Calculated minimum direct gaps of crystals that contain silicon

For 10 crystals that contain silicon, the minimum direct gaps were calculated with r2SCAN using VASP. The results are collected in the following table. The atomic positions and cell parameters were fixed at the result of a preceding relaxation with PBE. Mean atomic masses are included for reference. They follow from the formula and are not outputs of the calculations.

```json
[
  {"crystal": "SiCO4", "structure": "C222_1", "mean atomic mass (u)": 17.35, "minimum direct gap (eV)": 7.1},
  {"crystal": "MgSiO3", "structure": "R32", "mean atomic mass (u)": 20.08, "minimum direct gap (eV)": 5.9},
  {"crystal": "Si3GeO8", "structure": "Cmmm", "mean atomic mass (u)": 23.74, "minimum direct gap (eV)": 4.3},
  {"crystal": "SiGe2SnO8", "structure": "P3", "mean atomic mass (u)": 35.00, "minimum direct gap (eV)": 3.6},
  {"crystal": "SnSiO4", "structure": "Pnc2", "mean atomic mass (u)": 35.13, "minimum direct gap (eV)": 2.9},
  {"crystal": "SnSiO4", "structure": "I4_1/amd", "mean atomic mass (u)": 35.13, "minimum direct gap (eV)": 2.7},
  {"crystal": "HfSi2SnO8", "structure": "P3", "mean atomic mass (u)": 40.11, "minimum direct gap (eV)": 3.9},
  {"crystal": "Si5Ge3", "structure": "R3m", "mean atomic mass (u)": 44.79, "minimum direct gap (eV)": 1.2},
  {"crystal": "HfSiSnO6", "structure": "P2", "mean atomic mass (u)": 46.81, "minimum direct gap (eV)": 3.9},
  {"crystal": "RuSi", "structure": "P2_13", "mean atomic mass (u)": 64.58, "minimum direct gap (eV)": 0.4}
]
```

A higher mean atomic mass mostly goes together with a smaller minimum direct gap in this table. One departure from the trend concerns HfSiSnO6 and SnSiO4 (I4_1/amd). With a mean atomic mass of 46.81 u, HfSiSnO6 lies above SnSiO4 (I4_1/amd) at 35.13 u, but its minimum direct gap, 3.9 eV, is larger than that of SnSiO4 (I4_1/amd), 2.7 eV.